For 14 arsenic-doped crystals we give the distance to the site's neighbours and maximum gap near the Fermi level. All values were computed with PBE using VASP 6.6.1.

```
crystal     crystal structure                             defect  mean distance to neighbours (Å)  max. gap near the Fermi level (eV)
Si7Ge3                    R3m         As-doped, cell of 30 atoms                           2.4495                               0.419
Mg2Zn4SeS5               P3m1         As-doped, cell of 36 atoms                           2.5381                               1.404
CdTe                 wurtzite         As-doped, cell of 36 atoms                           2.6280                               0.570
BiSbTe3                     –  As-doped, sheet, cell of 20 atoms                           2.8084                               0.777
Bi3SbTe6                    –  As-doped, sheet, cell of 20 atoms                           3.1186                               0.629
SiC                  wurtzite         As-doped, cell of 36 atoms                           2.2367                               2.028
Zn5HgSe3S3               P3m1         As-doped, cell of 36 atoms                           2.5206                               0.466
MgTe2                    Pa-3         As-doped, cell of 24 atoms                           2.7404                               0.955
Cd4SeS3                  Amm2         As-doped, cell of 32 atoms                           2.6237                               0.352
AlP               zinc blende         As-doped, cell of 54 atoms                           2.4480                               1.609
GaN               zinc blende         As-doped, cell of 54 atoms                           2.2618                               0.863
MgCd2S3                 I-4m2         As-doped, cell of 30 atoms                           2.6286                               1.217
Hf3Se2S4                    –  As-doped, sheet, cell of 27 atoms                           2.6707                               0.644
VCoSi            half-Heusler         As-doped, cell of 24 atoms                           2.3651                               0.637
```

As-doped Bi3SbTe6 has the largest distance to the site's neighbours in the table (3.1186 Å) and As-doped SiC the smallest (2.2367 Å). In this table the distance to the site's neighbours and the maximum gap near the Fermi level show no clear relation.